The table lists gap between filled and empty levels and substitution energy for 16 germanium-doped crystals that contain oxygen, all calculated with PBE in Quantum ESPRESSO 7.5.

```
crystal	crystal structure	defect	gap between filled and empty levels (eV)	substitution energy (eV)
In2O3	R-3c	Ge-doped, cell of 30 atoms	0.00	0.85
GaIn3O6	R3	Ge-doped, cell of 40 atoms	0.00	1.09
ScInO3	R32	Ge-doped, cell of 40 atoms	0.00	1.57
HfSi2SnO8	I-4m2	Ge-doped, cell of 48 atoms	2.15	1.73
Mg2ScGa3O8	Cm	Ge-doped, cell of 28 atoms	0.00	1.98
Sc2AlGaO6	R3	Ge-doped, cell of 40 atoms	0.11	2.35
Al3GaO6	R-3	Ge-doped, cell of 40 atoms	0.04	2.76
SiO2	P3_121	Ge-doped, cell of 27 atoms	5.13	3.77
MgAlGaO4	R3m	Ge-doped, cell of 28 atoms	0.00	4.17
TiO2	Fd-3m	Ge-doped, cell of 24 atoms	3.41	4.35
KBe2BO3F2	R32	Ge-doped, cell of 36 atoms	1.03	4.63
AlGa2InO6	R3	Ge-doped, cell of 40 atoms	0.00	4.76
Ba3Zn3P2TeO14	P321	Ge-doped, cell of 46 atoms	0.00	4.79
Al2GaInO6	R3	Ge-doped, cell of 40 atoms	0.00	5.23
AlGa3O6	R3	Ge-doped, cell of 40 atoms	0.00	5.34
Al2Ga2SiO8	Cm	Ge-doped, cell of 26 atoms	0.00	5.50
```

Across these crystals, substitution energy and gap between filled and empty levels do not follow each other in any evident way. Averaged over the 3 crystals that contain scandium, the substitution energy is 1.97 eV. The remaining crystals average 3.77 eV. Ge-doped Al2Ga2SiO8 has the highest substitution energy of the set, 5.50 eV, while the lowest substitution energy is that of Ge-doped In2O3, 0.85 eV. Neutral defects throughout, and the energies assume atoms are exchanged with the pure elements.